# Calculated bulk modulus and minimum optical phonon frequency for crystals that contain arsenic

Listed below are 13 crystals that contain arsenic together with their bulk modulus and minimum optical phonon frequency, each obtained from a PET-OMAD-S calculation in UPET.

| crystal | structure | bulk modulus (GPa) | min. optical phonon at Γ (cm⁻¹) |
|---|---|---|---|
| CsSr2AsI2 | P-6m2 | 20.98 | 41.9 |
| In7SbAs5P | R3m | 52.82 | 23.1 |
| AlGaIn4As6 | P3m1 | 55.77 | 28.5 |
| Ga2In4As3P3 | Cm | 60.98 | 47.4 |
| Al2In6AsP7 | P3m1 | 65.94 | 27.4 |
| Al2GaAs3 | I-4m2 | 66.00 | 75.7 |
| Al2In2SbAs2N | Pmm2 | 67.52 | 47.0 |
| Ga3As2P | Imm2 | 69.10 | 71.2 |
| Al2InAsP2 | I-4m2 | 71.47 | 73.5 |
| Ga5AsP4 | R3m | 75.43 | 48.4 |
| Al3AsPN | P3m1 | 90.70 | 67.8 |
| LaRu2As2 | I4/mmm | 117.47 | 88.8 |
| GaInAs2N4 | P3m1 | 124.19 | 61.4 |

At 88.8 cm⁻¹, the minimum optical phonon frequency of LaRu2As2 exceeds that of every other entry, and at 23.1 cm⁻¹, the minimum optical phonon frequency of In7SbAs5P is below all the rest. As a rule, though not without exceptions, the crystals with a higher minimum optical phonon frequency are also those with a higher bulk modulus. One departure from the trend involves Al2GaAs3 and Ga5AsP4. The minimum optical phonon frequency is 75.7 cm⁻¹ for Al2GaAs3 and 48.4 cm⁻¹ for Ga5AsP4, whereas the bulk modulus is 66.00 GPa and 75.43 GPa respectively, so the bulk modulus of Al2GaAs3 is lower despite its higher minimum optical phonon frequency. Likewise, Al2InAsP2 has a higher minimum optical phonon frequency than GaInAs2N4 (73.5 cm⁻¹ and 61.4 cm⁻¹ respectively), whereas its bulk modulus, at 71.47 GPa, is lower than that of GaInAs2N4, at 124.19 GPa. Among the crystals that contain indium, 7 in all, the mean minimum optical phonon frequency comes to 44.0 cm⁻¹, whereas the other entries give a mean of 65.6 cm⁻¹.